# Density and mean nearest-neighbour distance in crystals that contain mercury

Here are 15 crystals that contain mercury, each with its density and mean nearest-neighbour distance as calculated by r2SCAN. The calculations were run in the unnamed plane-wave code.

```
crystal,structure,density (g/cm³),mean nearest-neighbour distance (Å)
CaHgBiF,P4/nmm,8.399,2.73
Cd3Hg3Te5S,Pmmm,8.264,2.92
MgCd3HgSe5,Cm,5.587,2.62
HgO,rock salt,12.557,2.43
SrHgCl3,R3c,4.172,2.91
HgCdTe2,P3m1,6.661,2.84
Zn3HgTeS3,Cm,5.570,2.42
MgHg7O8,P3m1,9.679,2.14
Na4Zn3HgAs4,I-42m,5.178,2.74
SrHg,CsCl type,7.664,3.44
ScZrAg3Hg3,Pm,11.082,2.91
HgSnPb2,Cm,10.619,3.19
Hg4TeS3,P-43m,7.534,2.62
Mg2ZnHgO4,Amm2,5.734,1.99
MnHg,CsCl type,11.491,2.88
```

In this table, the density and the mean nearest-neighbour distance show no clear relation to each other.

A calculation of this sort does not reveal whether all of these crystals can be synthesised. Several may exist only on paper.